# Mean nearest-neighbour distance, formation energy and lattice parameter b of crystals of space group Pnma

For 8 crystals of space group Pnma, the mean nearest-neighbour distance, formation energy and lattice parameter b were calculated with PBE+D3(BJ). The calculations were run in the unnamed plane-wave code, and the results are collected in the table. The mean atomic mass column is obtained from the formula alone, not from the calculations.

\begin{tabular}{lrrrr}
\hline
crystal & mean nearest-neighbour distance (Å) & mean atomic mass (u) & formation energy (eV/atom) & b (Å) \\
\hline
ScSbSe3 & 2.68 & 80.7 & -0.96 & 3.943 \\
Sb2S3 & 2.54 & 67.9 & -0.40 & 3.846 \\
GaSbSe3 & 2.47 & 85.7 & -0.37 & 3.954 \\
TaTe2 & 2.79 & 145.4 & -0.34 & 3.497 \\
BiSbSe3 & 2.74 & 113.5 & -0.33 & 4.054 \\
Sb2Se3 & 2.69 & 96.1 & -0.27 & 3.989 \\
SbAsSe3 & 2.57 & 86.7 & -0.18 & 3.845 \\
ReTe2 & 2.68 & 147.1 & 0.04 & 3.863 \\
\hline
\end{tabular}

Between lattice parameter b and mean nearest-neighbour distance, no clear connection can be made out for these crystals. For BiSbSe3, a lattice parameter b of 4.054 Å is calculated, which is the largest in the table. The smallest lattice parameter b is that of TaTe2, 3.497 Å. The 5 crystals that contain selenium have a mean lattice parameter b of 3.957 Å, the others one of 3.735 Å.